### Table of maximum shift of a host atom and defect formation energy for point defects in crystals that contain sulfur

Listed here are 13 point defects in crystals that contain sulfur with their maximum shift of a host atom and defect formation energy, all calculated with PBE using VASP 6.6.1.

| crystal | crystal structure | defect | max. shift of a host atom (Å) | defect formation energy (eV) |
|---|---|---|---|---|
| ZnS | P6_3mc | Zn vacancy (site 1 of 2), cell of 31 atoms | 0.059 | 4.02 |
| Cu2ZnSnS4 | I-4 | Cu vacancy (site 1 of 2), cell of 31 atoms | 0.077 | 0.79 |
| Hf2CS | R-3m | Hf-on-S antisite, cell of 28 atoms | 0.266 | 7.99 |
| NaS | P-62m | S vacancy (site 2 of 2), cell of 35 atoms | 0.355 | 0.56 |
| WS3 | P4/ncc | S-on-W antisite, cell of 32 atoms | 0.418 | 3.93 |
| GeSb2Te2S2 | – | Te-on-S antisite (3-fold site), sheet, cell of 28 atoms | 0.424 | 0.02 |
| Cd2HgSeS2 | P3m1 | Hg-on-Se antisite, +1.6% biaxial strain in the (0001) plane, cell of 24 atoms | 0.427 | 1.89 |
| Mg4TeSeS2 | P3m1 | F interstitial, cell of 33 atoms | 0.439 | -3.53 |
| Zn3TeSeS | P3m1 | S vacancy, +0.75% biaxial strain in the (0001) plane, cell of 23 atoms | 0.737 | 3.08 |
| Cd5HgSe4S2 | P3m1 | S vacancy (next to 4 Cd), cell of 35 atoms | 0.746 | 2.50 |
| GaInCu2S4 | I-4 | S interstitial, cell of 33 atoms | 0.913 | 1.90 |
| ZnCd2Se2S | Imm2 | S interstitial, cell of 31 atoms | 1.074 | 1.11 |
| Sc4Se3S3 | – | Sc vacancy (site 2 of 2), sheet, cell of 19 atoms | 1.825 | 6.04 |

In this table the defect formation energy and the maximum shift of a host atom show no clear relation. Averaged over the 6 crystals that contain selenium, the maximum shift of a host atom is 0.875 Å. For the others the mean is 0.359 Å. At 1.825 Å, the maximum shift of a host atom of the Sc vacancy in Sc4Se3S3 is the largest in the table. The maximum shift of a host atom of the Zn vacancy in ZnS, at 0.059 Å, is the smallest.

Defect energies refer to neutral defects, with atoms exchanged with the pure elements.